# Crystals that contain aluminium, shear modulus and band gap from calculation

For 14 crystals that contain aluminium, shear modulus and band gap were computed at the r2SCAN level using GPAW 26.7.0 and are summarized in the table.

| crystal | structure | shear modulus (GPa) | band gap (eV) |
|---|---|---|---|
| CsAlS2 | C2/c | 8.3 | 4.10 |
| AlInS3 | R3c | 40.6 | 2.17 |
| AlGa3SbAs3 | R3m | 42.7 | 0.70 |
| AlP | NiAs type | 54.6 | 0.00 |
| AlRu2Mo | Heusler | 91.7 | 0.00 |
| NbAl6W | Cmmm | 102.5 | 0.00 |
| NbAl6Mo | Cmmm | 101.3 | 0.00 |
| AlIr | CsCl type | 105.3 | 0.00 |
| AlPt | P2_13 | 82.3 | 0.00 |
| Al2Co | antifluorite | 54.8 | 0.00 |
| LaAl3Ag2 | P6/mmm | 55.0 | 0.00 |
| YAl2 | cubic Laves | 66.6 | 0.00 |
| LaScAl4 | F-43m | 44.5 | 0.00 |
| Al2Co | I4/mmm | 67.2 | 0.00 |

The highest shear modulus is found for AlIr, the lowest shear modulus for CsAlS2. A higher shear modulus is mostly accompanied by a smaller band gap.